### Calculated band gap, volume per atom and density of crystals that contain silicon

The following table lists 8 crystals that contain silicon together with their band gap, volume per atom and density, values that were obtained from AM05 calculations carried out in ABINIT.

```
crystal                band gap (eV)  volume per atom (Å³)  density (g/cm³)
HfSiC2 (R3m)                     1.2                12.940              7.4
TaIrSi (half-Heusler)            0.7                17.019             13.1
SiSn (P6_3mc)                    0.3                27.001              4.5
SiSn7 (P3m1)                     0.0                33.099              5.4
SiC (P6_3mc)                     2.1                10.292              3.2
SiGe (zinc blende)               0.5                21.290              3.9
SiSn (wurtzite)                  0.2                26.996              4.5
HfSiC2 (P3m1)                    1.2                12.943              7.4
```

Within this set, TaIrSi has the highest density, at 13.1 g/cm³, whereas SiC has the lowest density, at 3.2 g/cm³. The band gap offers little guidance as to the density here, since the two show no clear connection across the table. It is well established that AM05 tends to give band gaps smaller than those found by measurement.